Using r2SCAN as implemented in the unnamed code, the distance to the site's neighbours and density of states near the Fermi level were calculated for 9 point defects in crystals that contain copper. The results are shown below.

```
crystal  crystal structure                      defect  mean distance to neighbours (Å)  DOS within 0.4 eV of the Fermi level (states/eV per atom)
Ba2CuO3               Immm   N-doped, cell of 30 atoms                            1.979                                                      0.147
HfCu2P2              P-3m1  Ta-doped, cell of 30 atoms                            2.612                                                      0.206
CuSn3O4                  –             6.25% As, sheet                            2.284                                                      0.228
CaCuO2              P4/mmm   N-doped, cell of 32 atoms                            1.867                                                      0.303
Cu                     fcc  Ge-doped, cell of 27 atoms                            2.558                                                      0.303
Cu3AsS4              I-42m  Sn-doped, cell of 32 atoms                            2.413                                                      0.315
Al2Cu               I4/mcm                    6.25% Na                            3.016                                                      0.329
KCu4S3              P4/mmm   Y-doped, cell of 32 atoms                            3.560                                                      0.340
CuPt                  R-3m  Au-doped, cell of 32 atoms                            2.708                                                      0.457
```

Looking down the density of states near the Fermi level column, the largest value belongs to Au-doped CuPt (0.457 states/eV per atom) and the smallest to N-doped Ba2CuO3 (0.147 states/eV per atom). As a rule, the density of states near the Fermi level and the distance to the site's neighbours rise together here, although the rule need not hold for every pair. Check N-doped CaCuO2 and Ta-doped HfCu2P2 for yourself. N-doped CaCuO2 has the higher density of states near the Fermi level (0.303 states/eV per atom, against 0.206 states/eV per atom for Ta-doped HfCu2P2), yet its distance to the site's neighbours (1.867 Å) is smaller than that of Ta-doped HfCu2P2 (2.612 Å).